The following table gives calculated values for 6 crystals that contain oxygen: the maximum atomic spin moment and band gap, obtained with r2SCAN in GPAW. Before these calculations, the structures had been relaxed with PBEsol. Of the listed quantities, the mean atomic mass is the one that does not depend on the calculations, since the formula determines it.

| crystal | structure | max. spin moment of an atom (μB) | mean atomic mass (u) | band gap (eV) |
|---|---|---|---|---|
| Mn3Hg2O8 | C2/m | 2.9 | 53.38 | 1.545 |
| Ba3Mn2O8 | R-3m | 1.7 | 49.99 | 1.702 |
| LaFeO3 | R-3c | 3.5 | 48.55 | 0.000 |
| BaYFeCuO5 | P4mm | 3.9 | 47.29 | 0.000 |
| MnO | rock salt | 4.4 | 35.47 | 0.000 |
| Co3O4 | Fd-3m | 2.4 | 34.40 | 1.047 |

There is a general trend in the table. When the band gap is larger, the maximum atomic spin moment is in most cases smaller. Not every pair follows the tendency. Mn3Hg2O8 has the larger band gap (1.545 eV, compared with 1.047 eV for Co3O4), yet its maximum atomic spin moment is larger (2.9 μB, compared with 2.4 μB). Averaged over the 3 crystals that contain manganese, the band gap comes to 1.082 eV, compared with 0.349 eV for the rest.